Here we summarize PET-MAD-S 1.6 calculations in UPET 0.3.1 of the mean nearest-neighbour distance and density for 14 crystals of space group P-6m2. The column with the mean atomic mass needs no calculation, since it follows from the formula. These calculations do not settle whether each crystal can be made. A few of them have so far been described only on paper.

| crystal | mean nearest-neighbour distance (Å) | mean atomic mass (u) | density (g/cm³) |
|---|---|---|---|
| LiMg7 | 3.144 | 22.1 | 1.65 |
| InSb2P3 | 2.678 | 75.2 | 4.78 |
| InSbS2 | 2.701 | 75.2 | 4.79 |
| TaNbAl6 | 2.736 | 54.5 | 5.76 |
| BaLiBi | 3.135 | 117.8 | 5.78 |
| Al5CuAg4 | 2.732 | 63.0 | 6.57 |
| Lu2ScGaO6 | 2.028 | 56.1 | 7.48 |
| HfInN2F | 2.113 | 68.1 | 8.11 |
| ZnAlCu12Bi2 | 2.567 | 79.6 | 9.46 |
| InCu3AgBi | 2.599 | 103.7 | 9.56 |
| HfTiN2 | 2.182 | 63.6 | 10.04 |
| Ta2NbC3 | 2.128 | 81.8 | 10.41 |
| WMoC2 | 2.202 | 76.0 | 12.02 |
| ZrHf5N6 | 2.259 | 89.0 | 12.74 |

Crystals with a higher density mostly have a smaller mean nearest-neighbour distance, though the trend is not strict. Compare ZrHf5N6 and Lu2ScGaO6. The density is higher for ZrHf5N6 (12.74 g/cm³ against 7.48 g/cm³), but the mean nearest-neighbour distance of ZrHf5N6 is larger (2.259 Å against 2.028 Å), contrary to the trend.